### Crystals of space group Pm that contain sulfur: effective electron mass, formation energy, band gap and effective hole mass

This table gives the effective electron mass, formation energy, band gap and effective hole mass of 13 crystals of space group Pm that contain sulfur. The figures were calculated, using LDA within SIESTA 5.4.2.

| crystal | electron mass (mₑ) | formation energy (eV/atom) | band gap (eV) | hole mass (mₑ) |
|---|---|---|---|---|
| Ga4In4Se5S3 | 0.10 | −0.5789 | 0.556 | 0.17 |
| Zn5HgS6 | 0.14 | −0.7163 | 1.480 | 0.38 |
| Sn2Pb2Se3S | 0.14 | −0.5367 | 0.567 | 0.30 |
| Sn4TeSeS2 | 0.18 | −0.4663 | 0.391 | 0.25 |
| Mo4Te5S3 | 0.54 | −0.5429 | 0.449 | 1.78 |
| MgZnCd2S4 | 0.17 | −1.0048 | 1.790 | 0.45 |
| Mg2ZnCdSO3 | 0.22 | −1.9084 | 0.713 | 0.52 |
| Zn4TeSeS2 | 0.13 | −0.6407 | 0.692 | 0.25 |
| Al8Te3Se3S2 | 0.56 | −0.6399 | 0.781 | 0.39 |
| Ge3SnSe3S | 0.18 | −0.3392 | 0.449 | 0.29 |
| Al3GaIn4Se5S3 | 0.43 | −0.6641 | 0.952 | 0.26 |
| ZrSi4Sn3S2O14 | 0.37 | −2.3104 | 0.869 | 1.07 |
| Mo4Te4SeS3 | 0.56 | −0.5949 | 0.405 | 1.60 |

Averaged over the 5 crystals that contain tellurium, the effective electron mass is 0.39 mₑ. For the remaining crystals it is 0.22 mₑ. As a general trend, a crystal with a larger effective hole mass tends to have a larger effective electron mass too. Compare MgZnCd2S4 with Al3GaIn4Se5S3. The effective hole mass is 0.45 mₑ for MgZnCd2S4 and 0.26 mₑ for Al3GaIn4Se5S3, so MgZnCd2S4 has the larger effective hole mass, but its effective electron mass is smaller: 0.17 mₑ against 0.43 mₑ. Zn5HgS6 also departs from the pattern when set against Sn4TeSeS2: its effective hole mass is larger (0.38 mₑ against 0.25 mₑ), yet its effective electron mass is smaller (0.14 mₑ against 0.18 mₑ). With LDA, calculated band gaps tend to fall below the measured values.